The table below lists the calculated formation energy, density, maximum zone-centre phonon frequency without LO shift and minimum optical phonon frequency of 12 crystals that contain phosphorus. All values were obtained with PET-OMat-S+D3(BJ) in UPET.

```
crystal      structure  formation energy (eV/atom)  density (g/cm³)  max. phonon at Γ, no LO shift (cm⁻¹)  min. optical phonon at Γ (cm⁻¹)
Cs5SrCaP3        I-4m2                     -0.4761            3.909                                   212                            35.13
AlGa4As4P           Cm                     -0.3328            4.735                                   369                            62.60
CsZnPS4            I-4                     -0.6691            2.891                                   491                            16.94
Ti2Cd2P3Cl3       C2/m                     -0.7031            4.218                                   369                           -89.65
As3PTe6             Pm                      0.0126            6.382                                   259                            45.57
CsCdP           P4/nmm                     -0.3537            5.280                                   241                            60.73
Al2In5As6P        Imm2                     -0.2245            4.990                                   357                            36.63
Ga5AsP4           Imm2                     -0.3783            4.394                                   384                            70.28
Al3Ga2InP6          Pm                     -0.4500            3.433                                   457                            59.04
AgSi2P3           Imm2                     -0.1098            3.742                                   526                            60.40
BaMg2AsP          P4mm                     -0.8325            3.418                                   379                            75.53
As4P3I3             Cm                     -0.0592            5.063                                   362                            40.17
```

The formation energy and the density tend to rise together: a higher formation energy usually comes with a higher density. Against this trend, Al3Ga2InP6 has a higher formation energy than Ti2Cd2P3Cl3 (-0.4500 eV/atom versus -0.7031 eV/atom), and still the density of Al3Ga2InP6 is lower: 3.433 g/cm³ against 4.218 g/cm³. Of all entries, BaMg2AsP shows the lowest formation energy, -0.8325 eV/atom, and As3PTe6 the highest, 0.0126 eV/atom. Imaginary phonon frequencies are reported here as negative values. If the table contains any, the structure in this form is not stable.